## Crystals that contain indium: volume per atom and density

Below are 7 crystals that contain indium. The volume per atom and density shown for them are PET-OMat-S results from UPET 0.3.1. The mean atomic mass needs no calculation of this kind. You can read it off the formula.

```
crystal        structure  volume per atom (Å³)  mean atomic mass (u)  density (g/cm³)
InAgTeS       I2_12_12_1                 29.76                 95.59             5.33
In2Pb        cubic Laves                 29.55                145.61             8.18
In12CuAg2Au         Pmm2                 25.50                115.88             7.54
Al2GaInSe6            R3                 22.76                 71.23             5.20
GaInB6Sb8           Amm2                 21.44                 76.47             5.92
Al7In             P4/mmm                 17.91                 37.96             3.52
AlIn3N4            P-43m                 14.54                 53.43             6.10
```

Put the volume per atom next to the mean atomic mass. Where the volume per atom is larger, the mean atomic mass is mostly higher as well. Compare InAgTeS with In2Pb. The volume per atom is 29.76 Å³ for InAgTeS and 29.55 Å³ for In2Pb. The mean atomic mass is 95.59 u for InAgTeS and 145.61 u for In2Pb. So here the trend breaks, since the mean atomic mass of InAgTeS is lower. Compare InAgTeS and In2Pb. Their volume per atom is nearly the same, 29.76 Å³ and 29.55 Å³. Their mean atomic mass is clearly different, 95.59 u and 145.61 u.